This table lists the defect formation energy and maximum gap near the Fermi level of 9 oxygen vacancies. All values were calculated with r2SCAN in VASP.

\begin{tabular}{lrrrr}
\hline
crystal & crystal structure & defect & defect formation energy (eV) & max. gap near the Fermi level (eV) \\
\hline
Mg2Al3GaO8 & R-3m & O vacancy (next to 3 Al and 1 Mg), cell of 27 atoms & 7.4 & 2.696 \\
Ga3InO6 & Cm & O vacancy (site 2 of 6), cell of 29 atoms & 4.4 & 2.612 \\
MgZnO2 & P3m1 & O vacancy (site 1 of 6), cell of 47 atoms & 7.4 & 1.191 \\
RbHf2GaO6 & P4/mmm & O vacancy (4-fold site), cell of 29 atoms & 2.3 & 3.063 \\
K3NbO8 & I-42m & O vacancy (3-fold site), cell of 23 atoms & -0.1 & 3.207 \\
TaAlO4 & Pbcn & O vacancy (next to 1 Al and 2 Ta), cell of 47 atoms & 7.0 & 2.408 \\
GeBi2O5 & Cmc2\_1 & O vacancy (1-fold site), cell of 31 atoms & 3.1 & 2.786 \\
La2LuY3O9 & P3m1 & O vacancy (site 8 of 9), cell of 44 atoms & 7.0 & 2.751 \\
HfO2 & P2\_1/c & O vacancy (3-fold site), cell of 23 atoms & 1.2 & 2.948 \\
\hline
\end{tabular}

The O vacancy in GeBi2O5 and the O vacancy in La2LuY3O9 have nearly the same maximum gap near the Fermi level (2.786 eV and 2.751 eV) but clearly different defect formation energies: 3.1 eV and 7.0 eV. As a rule, the defect formation energy is lower where the maximum gap near the Fermi level is larger. This is a tendency, not a strict law. Compare the O vacancy in Mg2Al3GaO8 with the O vacancy in TaAlO4. Although the O vacancy in Mg2Al3GaO8 has the larger maximum gap near the Fermi level (2.696 eV, against 2.408 eV), its defect formation energy of 7.4 eV is higher than the 7.0 eV of the O vacancy in TaAlO4.